Below are 12 point defects in crystals that contain sulfur with their maximum gap near the Fermi level, distance to the site's neighbours and change in volume per atom. All values were calculated with PBEsol using the unnamed code.

```
crystal     crystal structure                                                             defect  max. gap near the Fermi level (eV)  mean distance to neighbours (Å)  change in volume (%)
Pb6Te2Se3S               C2/m                                                           11.1% Cl                                0.35                             3.17                 0.418
Pb7Se2S5                  P-1                                         Au-doped, cell of 28 atoms                                0.23                             2.90                -1.951
LiHS                     Ama2                                         Pb-doped, cell of 48 atoms                                2.05                             2.89                 3.369
PbS                 rock salt                                         Ca-doped, cell of 54 atoms                                0.33                             2.86                -0.347
Zn3HgS4                    Pm  Sb-doped, +2% biaxial strain in the (010) plane, cell of 32 atoms                                0.72                             2.57                 0.796
Cd5HgSe5S                  R3                                         Mg-doped, cell of 24 atoms                                0.45                             2.56                -0.625
FeAsS                  P2_1/c                                         Sn-doped, cell of 36 atoms                                0.65                             2.49                 1.488
Cd5HgS6                  P3m1                                          P-doped, cell of 36 atoms                                0.50                             2.49                 0.004
ZnCdSeS                   R3m                                         Ga-doped, cell of 32 atoms                                0.23                             2.45                 1.317
BeAg2SiS4                 I-4                                         In-doped, cell of 40 atoms                                1.93                             2.44                 2.053
In2HgS4              I4_1/amd                                         Si-doped, cell of 28 atoms                                0.22                             2.39                -2.010
SiS2                    I-42d                                         Ge-doped, cell of 48 atoms                                2.78                             2.23                 0.510
```

As a tendency, a larger maximum gap near the Fermi level goes with a larger change in volume per atom. For P-doped Cd5HgS6 and Ga-doped ZnCdSeS the order is different: P-doped Cd5HgS6 has the larger maximum gap near the Fermi level (0.50 eV versus 0.23 eV), while its change in volume per atom (0.004 %) is smaller than that of Ga-doped ZnCdSeS (1.317 %). The maximum gap near the Fermi level of Ge-doped SiS2 is the largest in the table, at 2.78 eV, and that of Si-doped In2HgS4 the smallest, at 0.22 eV. The mean maximum gap near the Fermi level is 0.32 eV over the 4 crystals that contain selenium and 1.15 eV over the remainder.